**Maximum shift of a host atom, outward shift of the neighbours and defect formation energy across point defects in crystals that contain tellurium**

This page lists the maximum shift of a host atom, outward shift of the neighbours and defect formation energy of 9 point defects in crystals that contain tellurium. I calculated all values with SevenNet-0 in SevenNet.

```
crystal       crystal structure                                                                        defect  max. shift of a host atom (Å)  mean outward shift of neighbours (Å)  defect formation energy (eV)
EuPbTe2                    R-3m                                           Pb-on-Eu antisite, cell of 28 atoms                            0.0                                   0.0                          2.51
ZnCd4Te4Se                I-4m2                   Te-on-Cd antisite (next to 2 Se and 2 Te), cell of 30 atoms                            0.3                                   0.1                          1.55
HgZnTe2                    P3m1                             Te-on-Zn antisite (site 3 of 3), cell of 36 atoms                            0.5                                   0.3                          1.38
Cd3Hg3Te4Se2               P3m1                                    Hg vacancy (site 3 of 3), cell of 35 atoms                            0.3                                  -0.3                          0.98
ScSbTe2Se                     –                                    Se-on-Sb antisite, sheet, cell of 35 atoms                            0.3                                   0.3                          0.92
Hg2TeS                    P-4m2  Te-on-Hg antisite, −0.5% biaxial strain in the (001) plane, cell of 32 atoms                            0.5                                   0.0                          0.32
In4TeSeS2                     –                       Te-on-S antisite (site 1 of 2), sheet, cell of 32 atoms                            0.2                                   0.1                          0.24
PbTe                  rock salt                                                  Pb vacancy, cell of 31 atoms                            0.0                                   0.0                          0.10
Ag2Te                    P2_1/c                                   Ag vacancy (10-fold site), cell of 23 atoms                            0.2                                   0.0                          0.04
```

Between defect formation energy and maximum shift of a host atom there is no clear pattern in this table. Of all entries, the Pb-on-Eu antisite in EuPbTe2 has the highest defect formation energy, at 2.51 eV, and the Ag vacancy in Ag2Te has the lowest, at 0.04 eV.

The defects are neutral, and their energies are for atoms exchanged with the pure elements.